Calculated minimum optical phonon frequency and band gap for crystals that contain gallium

The following 13 crystals that contain gallium were calculated with PW91. The program was GPAW. The table shows their minimum optical phonon frequency and band gap.

```json
[
  {"crystal": "GaInAs2 (P-4m2)", "min. optical phonon at Γ (cm⁻¹)": 57, "band gap (eV)": 0.0},
  {"crystal": "GaSb (wurtzite)", "min. optical phonon at Γ (cm⁻¹)": 39, "band gap (eV)": 0.0},
  {"crystal": "GaInSb2 (P3m1)", "min. optical phonon at Γ (cm⁻¹)": 33, "band gap (eV)": 0.0},
  {"crystal": "GaInSb2 (P-4m2)", "min. optical phonon at Γ (cm⁻¹)": 43, "band gap (eV)": 0.0},
  {"crystal": "GaInAsP (P3m1)", "min. optical phonon at Γ (cm⁻¹)": 54, "band gap (eV)": 0.0},
  {"crystal": "AlGaSbP (Pmm2)", "min. optical phonon at Γ (cm⁻¹)": 78, "band gap (eV)": 0.3},
  {"crystal": "GaBP2 (P3m1)", "min. optical phonon at Γ (cm⁻¹)": 117, "band gap (eV)": 0.3},
  {"crystal": "Ga3As2P (Imm2)", "min. optical phonon at Γ (cm⁻¹)": 76, "band gap (eV)": 0.5},
  {"crystal": "Ga2AsP (R3m)", "min. optical phonon at Γ (cm⁻¹)": 68, "band gap (eV)": 0.6},
  {"crystal": "GaAlN2 (P4/mmm)", "min. optical phonon at Γ (cm⁻¹)": 228, "band gap (eV)": 0.9},
  {"crystal": "Al2GaInP4 (P3m1)", "min. optical phonon at Γ (cm⁻¹)": 56, "band gap (eV)": 1.1},
  {"crystal": "GaP (wurtzite)", "min. optical phonon at Γ (cm⁻¹)": 76, "band gap (eV)": 1.3},
  {"crystal": "GaAlN2 (R3m)", "min. optical phonon at Γ (cm⁻¹)": 177, "band gap (eV)": 2.5}
]
```

Crystals with a higher minimum optical phonon frequency tend to have a larger band gap as well. The rule is not strict. Compare AlGaSbP and Al2GaInP4. The minimum optical phonon frequency of AlGaSbP is higher, at 78 cm⁻¹ against 56 cm⁻¹. Yet its band gap is smaller: 0.3 eV against 1.1 eV. The 4 crystals that contain aluminium have a mean band gap of 1.2 eV. For the others, the mean is 0.3 eV.